### Table of formation energy and lattice parameter a for crystals of space group R3m that contain sulfur

Calculations with SevenNet-0+D3(BJ) in SevenNet supplied the formation energy and lattice parameter a shown below for 11 crystals of space group R3m that contain sulfur. The column of mean atomic mass is fixed by the formula of each crystal and is not a computed result.

| crystal | mean atomic mass (u) | formation energy (eV/atom) | a (Å) |
|---|---|---|---|
| Zn5Hg2Te6S | 109 | −0.33 | 4.30 |
| Sb2Te2S | 106 | −0.18 | 4.14 |
| Bi2Sb2Te3S3 | 114 | −0.32 | 4.13 |
| Zn5Te2Se2S | 77 | −0.57 | 4.08 |
| MnCdS2 | 58 | −0.66 | 4.04 |
| SbAsTe2S | 97 | −0.14 | 4.02 |
| In2SeS | 85 | −0.54 | 3.95 |
| GaInSeS | 74 | −0.56 | 3.82 |
| Al4TeSeS2 | 47 | −0.64 | 3.69 |
| Ga2SeS | 63 | −0.64 | 3.68 |
| MoSeS | 69 | −0.88 | 3.23 |

Crystals with a higher mean atomic mass tend to have a higher formation energy as well, although the relation is not strict. The tendency does not hold for MoSeS and Al4TeSeS2. With a mean atomic mass of 69 u, MoSeS exceeds Al4TeSeS2 (47 u), while its formation energy of −0.88 eV/atom is lower than the −0.64 eV/atom of Al4TeSeS2.